**Calculated minimum direct gaps for crystals that contain potassium**

The following table gives calculated minimum direct gaps for 12 crystals that contain potassium. The calculations used PBE and were carried out with FLEUR MaX-R8.1. All calculations start from structures previously relaxed with r2SCAN. The mean atomic mass is determined by the formula and is therefore independent of the method used.

<table>
<tr><th>crystal</th><th>structure</th><th>mean atomic mass (u)</th><th>minimum direct gap (eV)</th></tr>
<tr><td>KI</td><td>rock salt</td><td>83.0</td><td>3.936</td></tr>
<tr><td>K2Te</td><td>antifluorite</td><td>68.6</td><td>2.231</td></tr>
<tr><td>K3Sb</td><td>P6_3/mmc</td><td>59.8</td><td>0.456</td></tr>
<tr><td>K3Sb</td><td>Fm-3m</td><td>59.8</td><td>0.798</td></tr>
<tr><td>KBr</td><td>rock salt</td><td>59.5</td><td>4.425</td></tr>
<tr><td>KBr</td><td>CsCl type</td><td>59.5</td><td>4.304</td></tr>
<tr><td>KInS2</td><td>R-3m</td><td>54.5</td><td>2.143</td></tr>
<tr><td>KZr2BiO6</td><td>Fm-3m</td><td>52.7</td><td>0.936</td></tr>
<tr><td>KLaSn2O6</td><td>Fm-3m</td><td>51.1</td><td>1.545</td></tr>
<tr><td>KNaSe</td><td>half-Heusler</td><td>47.0</td><td>2.093</td></tr>
<tr><td>K2SnCl6</td><td>P2_1/c</td><td>45.5</td><td>2.900</td></tr>
<tr><td>KScSn2O6</td><td>P4/mmm</td><td>41.7</td><td>2.453</td></tr>
</table>

No systematic connection between the mean atomic mass and the minimum direct gap is apparent in these data. K3Sb (Fm-3m) and KBr (rock salt) have nearly the same mean atomic mass (59.8 u and 59.5 u) but clearly different values of the minimum direct gap (0.798 eV and 4.425 eV).